# A table of formation energy and volume per atom for crystals of space group Fm-3m that contain nickel

For 8 crystals of space group Fm-3m that contain nickel, we calculate the formation energy and volume per atom with PBE, running the calculations in VASP, and collect the results in the table below.

```
crystal,formation energy (eV/atom),volume per atom (Å³)
Ta6Be15Ni8,-0.409,10.49
Nb6Be15Ni8,-0.384,10.58
V6Be15Ni8,-0.316,9.59
V3Ni20B6,-0.312,9.83
Zr9In14CoNi6,-0.301,20.02
MnNi6S8,-0.286,14.22
Ni21Sn2B6,-0.278,10.17
Ni21B6Sb2,-0.261,10.18
```

In these crystals, the volume per atom does not follow the formation energy in any clear way. The formation energy drops steadily down the group, as the series V6Be15Ni8 -0.316 eV/atom, Nb6Be15Ni8 -0.384 eV/atom, Ta6Be15Ni8 -0.409 eV/atom shows.